## Crystals that contain oxygen: band gap, maximum zone-centre phonon frequency without LO shift and density

Given below are band gap, maximum zone-centre phonon frequency without LO shift and density of 16 crystals that contain oxygen, as calculated with PBEsol using VASP.

\begin{tabular}{lrrr}
\hline
crystal & band gap (eV) & max. phonon at Γ, no LO shift (cm⁻¹) & density (g/cm³) \\
\hline
ZrHfSO (P3m1) & 0.000 & 367.75 & 9.22 \\
FeCoO2 (P4/mmm) & 0.000 & 432.60 & 6.51 \\
Ag3NO4 (P-43n) & 0.000 & 810.49 & 6.85 \\
KBiO2 (R-3m) & 0.859 & 395.86 & 6.75 \\
GePbO2 (Cmc2\_1) & 1.451 & 593.96 & 8.13 \\
AlInO3 (Imma) & 1.810 & 714.62 & 6.31 \\
NbIn2SbO8 (Cm) & 1.828 & 891.24 & 5.56 \\
YNbO4 (Cmmm) & 2.297 & 784.40 & 5.20 \\
HfSnO4 (P2\_1/c) & 2.546 & 766.65 & 8.12 \\
K3LiCr2O8 (P-3m1) & 2.863 & 986.24 & 2.90 \\
Na2HfZnO4 (C2/m) & 2.869 & 607.96 & 6.39 \\
ZrTiO4 (F-43m) & 3.926 & 972.49 & 2.06 \\
La2AlGaO6 (R-3) & 4.298 & 729.18 & 6.95 \\
ThO2 (fluorite) & 4.427 & 450.86 & 10.20 \\
Na2MoO4 (spinel) & 4.429 & 891.29 & 3.64 \\
BPO4 (P3\_121) & 7.062 & 1260.04 & 3.02 \\
\hline
\end{tabular}

Where the density is higher, the maximum zone-centre phonon frequency without LO shift is usually lower. The trend is not followed by Ag3NO4 and AlInO3. The density of Ag3NO4 is higher (6.85 g/cm³, against 6.31 g/cm³ for AlInO3), while the maximum zone-centre phonon frequency without LO shift of Ag3NO4, at 810.49 cm⁻¹, is higher than the 714.62 cm⁻¹ of AlInO3.

A further exception is found for HfSnO4 and FeCoO2: HfSnO4 has the higher density (8.12 g/cm³ against 6.51 g/cm³), yet its maximum zone-centre phonon frequency without LO shift is higher than that of FeCoO2 (766.65 cm⁻¹ against 432.60 cm⁻¹). Of all entries, ThO2 has the highest density (10.20 g/cm³) and ZrTiO4 the lowest (2.06 g/cm³).